# Computed density and product of resistivity and mean free path for crystals that contain lanthanum

For 8 crystals that contain lanthanum, we calculated the density and product of resistivity and mean free path. The calculations used PBEsol and were carried out in the unnamed plane-wave code.

| crystal | density (g/cm³) | resistivity × mean free path (×10⁻¹⁶ Ω m²) |
|---|---|---|
| LaRu2P2 (I4/mmm) | 7.84 | 13.5 |
| La3SnO (Pm-3m) | 7.37 | 10.8 |
| LaRuSi (P6_3/mmc) | 7.09 | 14.5 |
| LaGa2 (P6/mmm) | 6.67 | 17.0 |
| La2ZnSi (Amm2) | 6.09 | 29.7 |
| LaAl2Ge2 (P-3m1) | 5.10 | 17.6 |
| LaAlSi (P-6m2) | 4.82 | 64.8 |
| LaMg2 (cubic Laves) | 3.81 | 15.5 |

At the top of the product of resistivity and mean free path scale sits LaAlSi, with 64.8 ×10⁻¹⁶ Ω m². At the bottom sits La3SnO, with 10.8 ×10⁻¹⁶ Ω m². There is a clear tendency here. The product of resistivity and mean free path is usually smaller when the density is higher.

La2ZnSi and LaMg2 break the pattern. The density of La2ZnSi, 6.09 g/cm³, is higher than the 3.81 g/cm³ of LaMg2. Even so, its product of resistivity and mean free path is larger: 29.7 ×10⁻¹⁶ Ω m² against 15.5 ×10⁻¹⁶ Ω m². Crystals that contain silicon number 3 here. They have a mean product of resistivity and mean free path of 36.3 ×10⁻¹⁶ Ω m², while the others have one of 14.9 ×10⁻¹⁶ Ω m².